**Crystals that contain niobium: densities**

Here we give the densities of 9 crystals that contain niobium. The values come from PBEsol calculations in VASP 6.6.1. The mean atomic mass comes from the formula alone, not from the calculations.

```
crystal       structure  density (g/cm³)  mean atomic mass (u)
Ta4NbC5            C2/m            13.26                  87.7
TaNbFe6          P4/mmm            10.62                  76.1
TaNbN2             Pmmn            11.99                  75.5
Ba3Nb4Pb3S16       C2/m             4.50                  73.8
TaNb5C6           P-62m             9.05                  59.8
NbMo2N3           P-3m1             8.95                  54.5
Nb3MoO6              R3             7.04                  47.1
ScNbCS              R3m             5.42                  45.5
TiNb3O8            Immm             5.54                  37.9
```

Ta4NbC5 has the highest density in the table, 13.26 g/cm³. Ba3Nb4Pb3S16 has the lowest, 4.50 g/cm³. The table shows a trend. When the density is higher, the mean atomic mass is mostly higher too. Among the departures from this tendency is Nb3MoO6. Its density of 7.04 g/cm³ exceeds the 4.50 g/cm³ of Ba3Nb4Pb3S16, whereas its mean atomic mass (47.1 u) is lower than the 73.8 u found for Ba3Nb4Pb3S16. Why is Ba3Nb4Pb3S16 less dense than Nb3MoO6 when its atoms are heavier? Each atom takes up more room, 27.24 Å³ against 11.10 Å³. Density is mean atomic mass over volume per atom. The larger volume wins. Of the crystals here, 4 contain tantalum. For them the mean density is 11.23 g/cm³, against 6.29 g/cm³ for the others.